All effective hole mass and minimum direct gap values for the 8 crystals of space group Pm below were calculated in SIESTA at the LDA level. Before these calculations, all structures were relaxed with PBE+D3(BJ).

| crystal | hole mass (mₑ) | minimum direct gap (eV) |
|---|---|---|
| TaGaAs2Br2 | 0.571 | 0.8 |
| W3MoTe3Se4S | 1.060 | 0.8 |
| Mo4Te3Se2S3 | 1.347 | 0.9 |
| Mo4Te5S3 | 2.230 | 0.9 |
| Mo4Te2Se3S3 | 1.018 | 1.0 |
| WMoTe2Se2 | 1.105 | 1.1 |
| Sb4Se3SI4 | 0.897 | 1.3 |
| WMo3Se2S6 | 0.738 | 1.3 |

The minimum direct gap and the effective hole mass show no clear relation to each other in this table. For the 5 crystals that contain tellurium, the mean effective hole mass comes to 1.352 mₑ, and for the others to 0.735 mₑ.